### Crystals of three elements: mean nearest-neighbour distance, Poisson's ratio and Young's modulus

The table below lists the mean nearest-neighbour distance, Poisson's ratio and Young's modulus of 11 crystals of three elements, calculated with PET-OMat-S in UPET.

```
crystal    structure  mean nearest-neighbour distance (Å)  Poisson's ratio  Young's modulus (GPa)
Cd3SnS4         Cmmm                               2.7630            0.304                   74.6
Sc4Al3N7        C2/m                               2.0673            0.207                  362.6
Ca4Te3Se       Pm-3m                               3.1523            0.226                   60.4
Hf5TiTe6       P-62m                               2.8704            0.241                  158.8
PtIrSi2         Pmm2                               2.4236            0.362                  157.4
ZrHfN             Pm                               2.2452            0.263                  259.6
In5Sb3As2      I-4m2                               2.7731            0.290                   52.6
HfTa2N3         P2/m                               2.2108            0.371                  219.8
TaVB2           R-3m                               2.1982            0.246                  361.6
Ca4Bi2O       I4/mmm                               2.7277            0.234                   70.5
Cr3Ru3P2          Pm                               2.3500            0.334                  219.0
```

The table suggests that the Young's modulus generally runs against the mean nearest-neighbour distance: crystals whose mean nearest-neighbour distance is larger mostly have a Young's modulus that is lower. Looking closely, Hf5TiTe6 and Ca4Bi2O do not fit the pattern. The mean nearest-neighbour distance is 2.8704 Å for Hf5TiTe6 and 2.7277 Å for Ca4Bi2O, while the Young's modulus is 158.8 GPa for Hf5TiTe6 and 70.5 GPa for Ca4Bi2O, so the Young's modulus of Hf5TiTe6 is higher. Of the crystals in the table, Sc4Al3N7 has the highest Young's modulus, 362.6 GPa, and In5Sb3As2 the lowest, 52.6 GPa.